### Values of minimum direct gap and electron affinity calculated for films with (001) faces that contain oxygen

The 13 films with (001) faces that contain oxygen in the table were treated with LAK in VASP 6.6.1, and their minimum direct gap and electron affinity are given as calculated. The crystal structures had been relaxed beforehand with PBEsol.

| crystal | crystal structure | film | minimum direct gap (eV) | electron affinity (eV) |
|---|---|---|---|---|
| SrCO3(001) | Pnma | 16.8 Å | 4.4 | 0.4 |
| BaO(001) | rock salt | 11.2 Å | 2.4 | 0.9 |
| CsSbO2(001) | C2/c | 4.7 Å | 2.9 | 1.8 |
| ZrO2(001) | P4_2/mnm | 4.9 Å | 3.1 | 1.9 |
| KSbO2(001) | C2/c | 9.2 Å | 2.4 | 2.2 |
| HfO2(001) | rutile | 4.8 Å | 2.8 | 2.3 |
| LiAlO2(001) | P4_12_12 | 4.7 Å | 4.0 | 2.4 |
| BiAsO4(001) | I4_1/a | 11.6 Å | 3.5 | 4.3 |
| TiO2(001) | – | 12 Å, O at the surface | 2.3 | 4.6 |
| Ge2SnO6(001) | C2/c | 5.3 Å | 2.0 | 5.4 |
| Ge3Sn3S4O8(001) | – | 8 Å, S at the surface | 1.3 | 5.6 |
| Ti5Se2O8(001) | – | 12 Å, Se at the surface | 0.8 | 5.6 |
| GeO2(001) | I4_1/amd | 11.4 Å | 0.7 | 6.4 |

GeO2(001) has the largest electron affinity in the table, at 6.4 eV, and SrCO3(001) the smallest, at 0.4 eV. The minimum direct gap broadly decreases as the electron affinity increases across the table. LiAlO2(001) is an exception: its electron affinity is larger than that of BaO(001) (2.4 eV against 0.9 eV), yet its minimum direct gap is larger (4.0 eV against 2.4 eV). A mean electron affinity of 5.8 eV is found for the 3 crystals that contain germanium, compared with 2.6 eV for all others.